### Point defects in crystals that contain silicon: calculated density of states near the Fermi level and change in volume per atom

Calculated values of the density of states near the Fermi level and change in volume per atom are presented for 12 point defects in crystals that contain silicon. The calculations were carried out with the unnamed plane-wave code at the PBE level.

```
crystal      crystal structure                                             defect  DOS within 0.4 eV of the Fermi level (states/eV per atom)  change in volume (%)
TiSi2                     Fddd  4.17% Sb, +2.4% biaxial strain in the (001) plane                                                      0.352                 0.623
Ti3TaSi3Ge                Pmm2                         Ga-doped, cell of 32 atoms                                                      0.604                −0.170
MoSiC2                  P6_3mc                         Al-doped, cell of 32 atoms                                                      0.446                 0.889
Ti3WSi3Ge                   Pm                                           16.7% Al                                                      0.589                 0.556
Si3Sn                     C2/m                         Al-doped, cell of 32 atoms                                                      0.149                −1.450
Ni5Pt3Si8                   Pm                                             20% Pd                                                      0.299                 2.606
SiSn                      Pmma                          S-doped, cell of 32 atoms                                                      0.151                −2.234
Ti2Ta2Si3Ge                 Pm                         Ga-doped, cell of 32 atoms                                                      0.610                −0.100
CoNiPt2Si4                  Pm                         Au-doped, cell of 32 atoms                                                      0.310                 2.144
Co3NiSi8                  Pmmm                         Ge-doped, cell of 24 atoms                                                      0.279                 1.011
Co4NiSi10                 C2/m                         Ir-doped, cell of 30 atoms                                                      0.296                 2.116
TiCoNiSi6                 P3m1                         Fe-doped, cell of 36 atoms                                                      0.323                 0.119
```

No clear relationship between the change in volume per atom and the density of states near the Fermi level emerges from this table. A mean change in volume per atom of 1.599 % is obtained for the 5 crystals that contain nickel, as opposed to −0.269 % for the rest of the set. Of the crystals considered, Ni5Pt3Si8 with 20% Pd has the largest change in volume per atom, at 2.606 %, whereas S-doped SiSn has the smallest, at −2.234 %.